The table lists minimum direct gap and electron affinity for 7 films that contain aluminium, calculated with PBEsol+D3(BJ) in SIESTA. The calculations use structures relaxed earlier with r2SCAN.

```
crystal            crystal structure    film  minimum direct gap (eV)  electron affinity (eV)
Al2InSb3(100)                   Imm2   6.7 Å                      0.6                     4.6
AlIn2P2N(11-20)                 P3m1   5.8 Å                      0.7                     4.4
AlIn2Sb3(100)                  I-4m2   9.1 Å                      0.9                     3.8
Al2CuAsSe2(100)                I-4m2   3.9 Å                      1.0                     3.7
Al3GaP2N2(11-20)                P3m1   8.7 Å                      1.0                     4.0
Al2GaInSb2P2(010)                 Cm   4.1 Å                      1.7                     3.6
AlGa5N6(10-10)                  P31m  14.3 Å                      2.1                     3.7
```

- The electron affinity of Al2InSb3(100), 4.6 eV, is the largest in the table. That of Al2GaInSb2P2(010), 3.6 eV, is the smallest.
- In most cases, the larger the electron affinity, the smaller the minimum direct gap.
- The tendency does not hold for Al3GaP2N2(11-20) and AlIn2Sb3(100). Although the electron affinity of Al3GaP2N2(11-20) (4.0 eV) is larger than that of AlIn2Sb3(100) (3.8 eV), its minimum direct gap (1.0 eV) is larger than that of AlIn2Sb3(100) (0.9 eV).
- Mean electron affinity: 3.8 eV for the 3 crystals that contain gallium, 4.1 eV for the rest.